## Computed minimum direct gap and volume per atom of crystals that contain boron

This table collects calculated values of minimum direct gap and volume per atom for 9 crystals that contain boron. The calculations used r2SCAN as implemented in VASP.

```
crystal	structure	minimum direct gap (eV)	volume per atom (Å³)
Ga2BSbAs2	I-4m2	0.37	21.351
In5B2N7	R3m	0.37	12.934
GaIn4B3N8	P3m1	0.40	11.379
Al2B3As5	R3m	0.84	17.223
GaBAsN	Pmn2_1	0.91	12.658
Ga2BP3	Imm2	1.44	17.038
CuBSeS	P-4	1.84	15.438
SrAl2B2S7	R32	2.91	26.753
Al5BN6	R3	5.13	9.566
```

No clear trend links the volume per atom to the minimum direct gap here. The 4 crystals that contain nitrogen have a mean volume per atom of 11.634 Å³. The others average 19.561 Å³.